# A computational survey of electron affinity, band gap and surface energy relative to the bulk and H2 in films with (001) faces

Calculated values of the electron affinity, band gap and surface energy relative to the bulk and H2 are presented for 7 films with (001) faces. The calculations were carried out with VASP at the PBE level.

```
crystal     crystal structure              film  electron affinity (eV)  band gap (eV)  surface energy against bulk and H2 (J/m²)
SiGe(001)                Pnma   3.4 Å, H-capped                    3.41           1.43                                       0.17
Si(001)               diamond  10.9 Å, H-capped                    3.82           1.20                                       0.47
Si2Ge(001)               C2/m   4.5 Å, H-capped                    3.31           1.74                                       0.30
SiGe4(001)               C2/m  11.0 Å, H-capped                    3.59           1.17                                       0.49
Ge(001)               diamond  11.5 Å, H-capped                    3.96           0.73                                       0.56
Ge5Sn(001)               C2/m  10.7 Å, H-capped                    4.10           0.48                                       0.51
Sn(001)               diamond   6.6 Å, H-capped                    4.09           0.98                                       0.64
```

A larger electron affinity is, for the most part, accompanied by a higher surface energy relative to the bulk and H2. One exception is SiGe(001) relative to Si2Ge(001). The electron affinity is 3.41 eV for SiGe(001) and 3.31 eV for Si2Ge(001), but the surface energy relative to the bulk and H2 of SiGe(001), 0.17 J/m², is lower than the 0.30 J/m² of Si2Ge(001).